Below, 16 crystals of two elements are compared by their entropy at 298 K, Grüneisen parameter and linear thermal expansion coefficient at 300 K. Every entry is a calculated result, obtained with LDA in Quantum ESPRESSO.

| crystal | structure | entropy at 298 K (J/(K·mol of atoms)) | Grüneisen parameter at 300 K | linear thermal expansion at 300 K (×10⁻⁶/K) |
|---|---|---|---|---|
| VH2 | fluorite | 8.77 | 1.1 | 5 |
| PbTe | rock salt | 53.24 | 1.9 | 16 |
| TiH2 | I4/mmm | 8.84 | 1.1 | 5 |
| CaS | rock salt | 26.92 | 1.4 | 12 |
| NbC | rock salt | 17.25 | 1.9 | 5 |
| SrTe | rock salt | 44.78 | 1.4 | 14 |
| LaH2 | fluorite | 15.78 | 0.7 | 5 |
| TiN | rock salt | 14.37 | 1.8 | 6 |
| SrF2 | fluorite | 25.98 | 1.6 | 15 |
| ZrN | rock salt | 18.46 | 1.8 | 6 |
| ZnO | rock salt | 23.21 | 2.1 | 13 |
| Si3C5 | P-43m | 7.11 | 0.8 | 2 |
| ZrB2 | P6/mmm | 11.55 | 1.3 | 5 |
| Li2O | antifluorite | 11.19 | 1.3 | 17 |
| ScS | rock salt | 25.36 | 1.8 | 11 |
| BaCl2 | fluorite | 39.20 | 1.6 | 18 |

The table shows a tendency for the linear thermal expansion coefficient at 300 K to grow as the entropy at 298 K grows. The tendency does not hold for ScS and Li2O: ScS has the higher entropy at 298 K, 25.36 J/(K·mol of atoms) against 11.19 J/(K·mol of atoms), but a smaller linear thermal expansion coefficient at 300 K, 11 ×10⁻⁶/K against 17 ×10⁻⁶/K.